**Calculated distance to the site's neighbours and change in volume per atom of point defects in crystals that contain oxygen**

The table lists distance to the site's neighbours and change in volume per atom for 19 point defects in crystals that contain oxygen. All values were calculated with PBEsol in GPAW.

```
crystal	crystal structure	defect	mean distance to neighbours (Å)	change in volume (%)
Zn2BiSbO6	R-3	Se-doped, cell of 30 atoms	2.58	4.9
SnO2	rutile	25% Ge	2.56	35.1
NaNO3	R-3c	16.7% Cl	2.55	26.9
TaNbO5	Pm	10% Cl	2.42	1.7
NaFeO2	C2/m	Hg-doped, cell of 32 atoms	2.38	1.7
Al2O3	R-3c	16.7% P	2.37	22.1
Sc2O3	R-3c	25% Sn	2.25	4.5
SiGeSn2O8	Immm	25% Bi	2.15	3.6
KNb4O5F	P4/mmm	20% B	2.11	2.6
InCuO2	P6_3/mmc	12.5% Sn, −3.6% biaxial strain in the (0001) plane	2.09	0.6
GeO2	rutile	25% In	2.08	9.9
ScAlO3	R3m	Ti-doped, cell of 35 atoms	2.06	-0.7
Ta2NbSbO10	Cm	10% N	1.99	-1.0
WO3	P4/nmm	25% Ta	1.94	1.9
Mg2ZnO3	P3m1	25% Al	1.92	0.6
Zr3HfO8	Pmm2	Ti-doped, cell of 24 atoms	1.88	-0.5
MgZnO2	P3m1	16.7% Al	1.88	1.0
CoPtO2	R-3m	12.5% N	1.88	-0.4
Cu2O	Pn-3m	12.5% N	1.80	-0.5
```

Where the change in volume per atom is larger, the distance to the site's neighbours is mostly larger too. GeO2 with 25% In and TaNbO5 with 10% Cl break the trend. The change in volume per atom is larger for GeO2 with 25% In (9.9 %) than for TaNbO5 with 10% Cl (1.7 %). The distance to the site's neighbours is smaller for GeO2 with 25% In (2.08 Å) than for TaNbO5 with 10% Cl (2.42 Å).